# Table: mean nearest-neighbour distance, elastic constant C44, Young's modulus and longitudinal speed of sound for crystals with the cubic perovskite structure that contain oxygen

Each row of the table is one of 9 crystals with the cubic perovskite structure that contain oxygen. The mean nearest-neighbour distance, elastic constant C44, Young's modulus and longitudinal speed of sound are given for each. The calculations used rigid-ion Morse and were run in LAMMPS.

| crystal | mean nearest-neighbour distance (Å) | C44 (GPa) | Young's modulus (GPa) | longitudinal speed of sound (km/s) |
|---|---|---|---|---|
| CaTiO3 | 2.083 | 121.73 | 263.38 | 9.0 |
| SrGeO3 | 2.073 | 157.92 | 280.05 | 7.5 |
| SrSnO3 | 2.202 | 88.62 | 232.44 | 6.7 |
| CaGeO3 | 2.028 | 155.57 | 313.28 | 8.7 |
| MgTiO3 | 2.063 | 111.09 | 257.72 | 9.3 |
| BaSiO3 | 2.080 | 188.71 | 204.35 | 6.9 |
| BaTiO3 | 2.167 | 130.49 | 223.17 | 6.8 |
| SrTiO3 | 2.124 | 125.91 | 242.86 | 7.7 |
| BaZrO3 | 2.272 | 82.80 | 262.30 | 7.2 |

In this set, MgTiO3 has the highest longitudinal speed of sound: 9.3 km/s. SrSnO3 lies at the other end, with 6.7 km/s. A rough rule holds in this set. A larger mean nearest-neighbour distance tends to come with a lower longitudinal speed of sound. Treat it as a tendency only. Here is a case that breaks the rule. CaTiO3 has a mean nearest-neighbour distance of 2.083 Å, SrGeO3 one of 2.073 Å. So the mean nearest-neighbour distance is larger for CaTiO3. Its longitudinal speed of sound is 9.0 km/s, though, and that is higher than 7.5 km/s for SrGeO3. The values MgTiO3 9.3 km/s, CaTiO3 9.0 km/s, SrTiO3 7.7 km/s, BaTiO3 6.8 km/s form a clean series. Only one element changes, from group member to group member. The longitudinal speed of sound goes down at every step.